This table covers 12 crystals of four elements. It shows the density, elastic constant C12, elastic constant C11 and minimum optical phonon frequency of each. The values were computed with SevenNet-0, using SevenNet.

```json
[
  {"crystal": "KBa4P3O", "structure": "I4/mcm", "density (g/cm³)": 4.25, "C12 (GPa)": 16.50, "C11 (GPa)": 54.57, "min. optical phonon at Γ (cm⁻¹)": 42.76},
  {"crystal": "KLiNb2O6", "structure": "R3", "density (g/cm³)": 4.14, "C12 (GPa)": 52.60, "C11 (GPa)": 94.96, "min. optical phonon at Γ (cm⁻¹)": 41.99},
  {"crystal": "Ca2WTeO8", "structure": "I-4", "density (g/cm³)": 5.26, "C12 (GPa)": 61.10, "C11 (GPa)": 122.97, "min. optical phonon at Γ (cm⁻¹)": 73.38},
  {"crystal": "LaCdCuPd", "structure": "F-43m", "density (g/cm³)": 8.24, "C12 (GPa)": 68.31, "C11 (GPa)": 95.46, "min. optical phonon at Γ (cm⁻¹)": 23.13},
  {"crystal": "AlGaCu2O4", "structure": "P-3m1", "density (g/cm³)": 5.54, "C12 (GPa)": 86.62, "C11 (GPa)": 237.32, "min. optical phonon at Γ (cm⁻¹)": 51.20},
  {"crystal": "CoNiRuGe6", "structure": "P3m1", "density (g/cm³)": 7.48, "C12 (GPa)": 101.28, "C11 (GPa)": 123.55, "min. optical phonon at Γ (cm⁻¹)": 36.63},
  {"crystal": "Zn2AlIn3O8", "structure": "R-3m", "density (g/cm³)": 6.02, "C12 (GPa)": 111.20, "C11 (GPa)": 224.89, "min. optical phonon at Γ (cm⁻¹)": 71.51},
  {"crystal": "MgCdSn2O6", "structure": "R3", "density (g/cm³)": 6.23, "C12 (GPa)": 120.30, "C11 (GPa)": 239.88, "min. optical phonon at Γ (cm⁻¹)": 112.14},
  {"crystal": "Sr2GaAuO4", "structure": "P4/mmm", "density (g/cm³)": 6.96, "C12 (GPa)": 143.60, "C11 (GPa)": 214.99, "min. optical phonon at Γ (cm⁻¹)": -61.72},
  {"crystal": "LaTiTeO2", "structure": "P4/mmm", "density (g/cm³)": 6.16, "C12 (GPa)": 194.67, "C11 (GPa)": 230.97, "min. optical phonon at Γ (cm⁻¹)": -416.17},
  {"crystal": "ErTaS2O2", "structure": "R-3m", "density (g/cm³)": 7.74, "C12 (GPa)": 202.96, "C11 (GPa)": 259.05, "min. optical phonon at Γ (cm⁻¹)": -147.97},
  {"crystal": "ZrHfTi2N4", "structure": "P4mm", "density (g/cm³)": 8.03, "C12 (GPa)": 283.96, "C11 (GPa)": 464.95, "min. optical phonon at Γ (cm⁻¹)": 98.94}
]
```

The elastic constant C12 mostly grows with the density. A few crystals may break this pattern. LaCdCuPd and LaTiTeO2 go against this tendency. LaCdCuPd has the higher density, 8.24 g/cm³ against 6.16 g/cm³. Yet its elastic constant C12 is lower, 68.31 GPa against 194.67 GPa. 9 crystals contain oxygen. Their mean density is 5.81 g/cm³. The mean for the others is 7.92 g/cm³. The table lists imaginary phonon frequencies as negative numbers. Any imaginary frequency means the structure is unstable as given.